Band gap and maximum atomic spin moment of crystals of space group P3m1 that contain oxygen

The following table holds calculated values. It gives the band gap and maximum atomic spin moment for 10 crystals of space group P3m1 that contain oxygen. The calculations used r2SCAN in VASP 6.6.1. The crystal structures had been relaxed beforehand with a different method, PBEsol. Mean atomic mass comes directly from the formula. The calculations do not produce it.

```
crystal	mean atomic mass (u)	band gap (eV)	max. spin moment of an atom (μB)
GdScO3	50.04	3.9	6.742
LaFe3O6	40.24	0.4	4.145
Co2TeO	65.37	0.0	2.395
MgCuO2	29.96	0.0	0.601
ZrHfVO6	46.29	0.0	1.118
GdYO3	58.83	4.4	6.749
FeCoO2	36.69	0.0	3.802
LaGdO3	68.83	4.2	6.754
Ce2YScO6	51.01	0.0	0.954
GdLuO3	76.04	4.5	6.746
```

The mean band gap is 4.2 eV for the 4 crystals that contain gadolinium. It is 0.1 eV for all other crystals. In most cases, the crystal with the larger band gap also has the larger maximum atomic spin moment. Compare GdLuO3 with LaGdO3. The band gap is larger for GdLuO3 (4.5 eV against 4.2 eV). The maximum atomic spin moment is smaller for GdLuO3 (6.746 μB against 6.754 μB). This runs against the tendency.